Each row of the table corresponds to one of 6 crystals that contain palladium and gives its volume per atom and maximum atomic spin moment. The values were calculated with PBE using VASP.

| crystal | structure | volume per atom (Å³) | max. spin moment of an atom (μB) |
|---|---|---|---|
| V3Cu8Pd12P6 | Fm-3m | 14.5 | 2.5 |
| Co2PdPtGe2 | P-6m2 | 14.0 | 1.3 |
| Mn5In4Pd10Sb | R-3m | 16.6 | 4.0 |
| V3AlNi6Pd6 | P-6m2 | 13.1 | 0.7 |
| Li3Ti3Co6Pd | P6_3/mmc | 13.1 | 0.9 |
| Mn3Pd20P6 | Fm-3m | 15.2 | 4.3 |

Of all entries, Mn3Pd20P6 has the largest maximum atomic spin moment, at 4.3 μB, while V3AlNi6Pd6 has the smallest maximum atomic spin moment, at 0.7 μB. Looking at the maximum atomic spin moment and the volume per atom side by side, the two tend to increase together: a larger maximum atomic spin moment mostly comes with a larger volume per atom. An example that runs the other way is Mn3Pd20P6, whose maximum atomic spin moment of 4.3 μB is larger than the 4.0 μB of Mn5In4Pd10Sb, while its volume per atom, 15.2 Å³, is smaller than the 16.6 Å³ found for Mn5In4Pd10Sb.

Not every crystal here is known to be makeable, since calculations of this kind do not settle that question, and some exist only on paper.